## Formation energy and transverse speed of sound across crystals that contain strontium

Here are 9 crystals that contain strontium with their formation energy and transverse speed of sound. The values come from GAM calculations run in VASP 6.6.1.

| crystal | structure | formation energy (eV/atom) | transverse speed of sound (km/s) |
|---|---|---|---|
| SrB2C2 | I4/mcm | -0.0156 | 5.00 |
| SrIrAs | P6_3/mmc | -0.3322 | 1.89 |
| SrRhAs | P6_3/mmc | -0.4708 | 1.98 |
| SrCa2AsN | P4/mmm | -0.5327 | 3.44 |
| Sr2Au2AsP | P-6m2 | -0.5453 | 1.98 |
| SrCa2SbN | P4/mmm | -0.5566 | 3.18 |
| SrCa2Te3 | P-3m1 | -1.2777 | 2.19 |
| SrCa2Se3 | P-3m1 | -1.6366 | 2.70 |
| SrCa2S3 | P-3m1 | -1.8197 | 3.52 |

Within this table, knowing the formation energy doesn't help much in guessing the transverse speed of sound. SrB2C2 has the highest transverse speed of sound in the table at 5.00 km/s, and SrIrAs the lowest at 1.89 km/s. SrCa2S3 3.52 km/s, SrCa2Se3 2.70 km/s, SrCa2Te3 2.19 km/s: a step down the group each time, and each time a drop in the transverse speed of sound.

Calculations like these don't tell us whether all of these crystals can actually be made. Some of them exist only on paper.